This table collects calculated density and lattice parameter b for 11 crystals of space group Ama2 that contain germanium. The method throughout is PBEsol, and the program is VASP 6.6.1.

```
crystal       density (g/cm³)   b (Å)
Cu2HgGeS4                5.53   7.554
CuAgHgGeSe4              6.44   8.200
CaCu2GeTe4               5.89   8.237
CdCu2GeTe4               6.09   8.622
MgAg2GeTe4               5.50   8.923
SiGe                     3.93  11.087
MgAg2GeS4                4.20   7.971
Ag2HgGeTe3Se             6.60   8.756
ZnCu2GeS4                4.41   7.425
ZnCu2GeTe4               6.04   8.463
Mn2FeGe                  8.67   8.794
```

The largest lattice parameter b in the table belongs to SiGe (11.087 Å). The smallest lattice parameter b belongs to ZnCu2GeS4 (7.425 Å). No clear connection between the lattice parameter b and the density can be seen in these data. The lattice parameter b hardly differs between MgAg2GeTe4 and Mn2FeGe, at 8.923 Å and 8.794 Å. Their densities, 5.50 g/cm³ and 8.67 g/cm³, differ clearly. For the 3 crystals that contain sulfur, the mean lattice parameter b comes to 7.650 Å. The remaining crystals give a mean of 8.885 Å.

These results do not tell us whether every crystal here can be made. A few of them exist only on paper.